We calculated Fermi velocity and density of states near the Fermi level for 7 crystals that contain beryllium. The method was LDA. The program was GPAW. The results are listed below. The crystal structures were relaxed with PBEsol before these calculations. Mean atomic masses were not calculated by the method. They are taken from the formula.

| crystal | mean atomic mass (u) | mean Fermi velocity (×10⁵ m/s) | DOS within 0.2 eV of the Fermi level (states/eV per atom) |
|---|---|---|---|
| Be3In (P-6m2) | 35.46 | 9.864 | 0.3 |
| Be3Al (P-6m2) | 13.50 | 8.963 | 0.3 |
| BeSnS2 (P-4m2) | 47.96 | 3.696 | 0.2 |
| BeCo2Si (Heusler) | 38.74 | 3.347 | 0.4 |
| BeCuS2 (P-4m2) | 34.17 | 3.104 | 0.5 |
| BeFeNiSi (F-43m) | 37.91 | 3.015 | 0.5 |
| MnBe3 (Cu3Au type) | 20.49 | 2.821 | 0.5 |

The Fermi velocity ranges from 2.821 ×10⁵ m/s for MnBe3 to 9.864 ×10⁵ m/s for Be3In. Crystals with a higher density of states near the Fermi level mostly have a lower Fermi velocity. Be3In and BeSnS2 are one exception to this. The density of states near the Fermi level of Be3In is higher (0.3 states/eV per atom against 0.2 states/eV per atom). Its Fermi velocity is higher (9.864 ×10⁵ m/s against 3.696 ×10⁵ m/s).